For 19 crystals that contain cadmium the table gives band gap on the k-point mesh, maximum atomic spin moment and formation energy. The numbers were calculated with PBE+U, run in VASP. Zero stands for any gap under 0.1 eV.

| crystal | structure | gap on the k-point mesh (eV) | max. spin moment of an atom (μB) | formation energy (eV/atom) |
|---|---|---|---|---|
| EuCdAu | Pnma | 0.00 | 6.75 | -0.62 |
| Eu2Zn11Cd6 | R-3m | 0.00 | 6.74 | -0.15 |
| CdCoCuF6 | P-31c | 0.00 | 2.81 | -2.19 |
| Eu3Cd8Pd4 | Fm-3m | 0.00 | 6.75 | -0.42 |
| CrAlCd4O7 | P6_3/mmc | 0.12 | 3.09 | -1.83 |
| MnCd6O8 | Fm-3m | 0.15 | 3.23 | -1.47 |
| CdFeCuF6 | P-31c | 0.15 | 4.30 | -2.25 |
| Cd2FeSiO5 | P4/nmm | 0.80 | 3.74 | -2.07 |
| CaV2Cd2O7 | Cmc2_1 | 1.31 | 1.01 | -2.28 |
| V3CrCdO10 | C2/m | 1.45 | 2.86 | -2.21 |
| VMnCd2O6 | Cmcm | 1.51 | 1.88 | -1.50 |
| MnCd2B2O6 | P-1 | 1.54 | 4.64 | -2.21 |
| VCdB2O6 | P-1 | 1.68 | 1.03 | -2.46 |
| Sr2Cr2CdO7 | C2/c | 1.77 | 1.99 | -2.32 |
| Gd2CdSe2O2 | P4_2/nmc | 1.81 | 6.85 | -2.64 |
| RbCdNiF6 | Imma | 1.91 | 1.05 | -2.41 |
| TiCdFe2O6 | R3 | 2.31 | 4.25 | -2.16 |
| CrAlCdO4 | Imma | 2.48 | 2.98 | -2.49 |
| Zr2CdFe2F14 | C2/m | 3.97 | 3.79 | -3.36 |

Eu2Zn11Cd6 has the highest formation energy in the table, -0.15 eV/atom, while Zr2CdFe2F14 has the lowest, -3.36 eV/atom. A higher formation energy usually comes with a smaller band gap on the k-point mesh here, with some exceptions.

The trend fails for TiCdFe2O6 and CaV2Cd2O7. TiCdFe2O6 leads in formation energy, -2.16 eV/atom to -2.28 eV/atom, and yet its band gap on the k-point mesh of 2.31 eV is larger than the 1.31 eV of CaV2Cd2O7. The same thing happens with VMnCd2O6 and CdFeCuF6. VMnCd2O6 has the higher formation energy of the two, -1.50 eV/atom compared with -2.25 eV/atom, and still its band gap on the k-point mesh of 1.51 eV is larger than that of CdFeCuF6, which is 0.15 eV. The 3 crystals that contain europium have a mean formation energy of -0.40 eV/atom. For the others it is -2.24 eV/atom. Compare CdCoCuF6 and TiCdFe2O6: the formation energy is almost equal (-2.19 eV/atom against -2.16 eV/atom), the band gap on the k-point mesh is not (0.00 eV against 2.31 eV).